Listed are 11 crystals that contain gallium with their minimum direct gaps, as calculated by revPBE+D3(BJ) in GPAW. All calculations were performed on structures relaxed with PBEsol. Mean atomic masses are given for reference and were obtained from the formulae, not from the calculations.

```
crystal            minimum direct gap (eV)  mean atomic mass (u)
AlGaO3 (R-3)                          4.30                 28.94
GaInCu2O4 (P-3m1)                     1.08                 46.95
Ga2In2AsP3 (Pmm2)                     0.79                 67.12
AlGa5As2P4 (Cm)                       1.51                 54.11
LuGa2InO6 (R3)                        2.67                 52.52
Ga3As2P (Imm2)                        1.06                 65.00
GaInTeS (Pmn2_1)                      1.12                 86.05
Ga2InAsP2 (P3m1)                      0.76                 65.19
Ga5InAs2P4 (Cm)                       0.95                 61.43
Al4GaP5 (Imm2)                        1.69                 33.25
GaSb (wurtzite)                       0.18                 95.74
```

On the whole, the mean atomic mass is lower where the minimum direct gap is larger, although the tendency is not strict. An exception is seen for GaInTeS and Ga5InAs2P4: GaInTeS has the larger minimum direct gap of the two (1.12 eV against 0.95 eV), yet its mean atomic mass is higher (86.05 u against 61.43 u).

Likewise, the tendency is not followed by AlGa5As2P4 and GaInCu2O4. A larger minimum direct gap is found for AlGa5As2P4 than for GaInCu2O4 (1.51 eV and 1.08 eV, respectively), while the mean atomic mass of AlGa5As2P4, at 54.11 u, is higher than that of GaInCu2O4, at 46.95 u. The largest minimum direct gap in the table is found for AlGaO3 (4.30 eV), the smallest for GaSb (0.18 eV). A mean minimum direct gap of 2.68 eV is obtained for the 3 crystals that contain oxygen, compared with 1.01 eV for the rest.